## Table of mean nearest-neighbour distance, entropy at 298 K, Grüneisen parameter and elastic constant C33 for crystals that contain fluorine

The table gives calculated values for 12 crystals that contain fluorine. It shows the mean nearest-neighbour distance, entropy at 298 K, Grüneisen parameter and elastic constant C33. We used PET-OMAD-S in UPET 0.3.1 for all of them.

\begin{tabular}{lrrrr}
\hline
crystal & mean nearest-neighbour distance (Å) & entropy at 298 K (J/(K·mol of atoms)) & Grüneisen parameter at 300 K & C33 (GPa) \\
\hline
CdPdF6 (R-3) & 1.9595 & 26.4 & 0.4 & 63.66 \\
GaF3 (R-3c) & 1.8993 & 22.0 & 0.7 & 125.04 \\
AlF3 (R-3c) & 1.8101 & 17.5 & 0.7 & 159.47 \\
CaZnAsF (P4/nmm) & 2.4414 & 32.2 & 1.3 & 86.62 \\
LiHF2 (R-3m) & 1.3617 & 16.9 & 1.6 & 205.38 \\
SrClF (P4/nmm) & 2.6660 & 32.2 & 1.6 & 73.50 \\
LuOF (R-3m) & 2.2613 & 24.6 & 1.6 & 175.03 \\
SrBrF (P4/nmm) & 2.7244 & 36.6 & 1.6 & 45.67 \\
SrZnAsF (P4/nmm) & 2.5094 & 34.8 & 1.6 & 73.37 \\
CaClF (P4/nmm) & 2.5314 & 28.0 & 1.7 & 66.38 \\
BaCuSF (P4/nmm) & 2.4929 & 35.9 & 1.7 & 98.19 \\
BaBrF (P4/nmm) & 2.8905 & 40.4 & 1.8 & 51.30 \\
\hline
\end{tabular}

There is a trend in the table. Crystals with a higher elastic constant C33 tend to have a smaller mean nearest-neighbour distance. SrClF and CdPdF6 go against this trend. The elastic constant C33 of SrClF is higher (73.50 GPa against 63.66 GPa). But its mean nearest-neighbour distance is larger (2.6660 Å against 1.9595 Å). LuOF and GaF3 do not follow the trend either. The mean nearest-neighbour distance of LuOF (2.2613 Å) is larger than the mean nearest-neighbour distance of GaF3 (1.8993 Å). This is even though the elastic constant C33 of LuOF (175.03 GPa) is higher than that of GaF3 (125.04 GPa). Of all the crystals, LiHF2 has the highest elastic constant C33 (205.38 GPa). SrBrF has the lowest elastic constant C33 (45.67 GPa). We split the table into two groups. The 3 crystals that contain strontium have a mean elastic constant C33 of 64.18 GPa. The others average 114.56 GPa.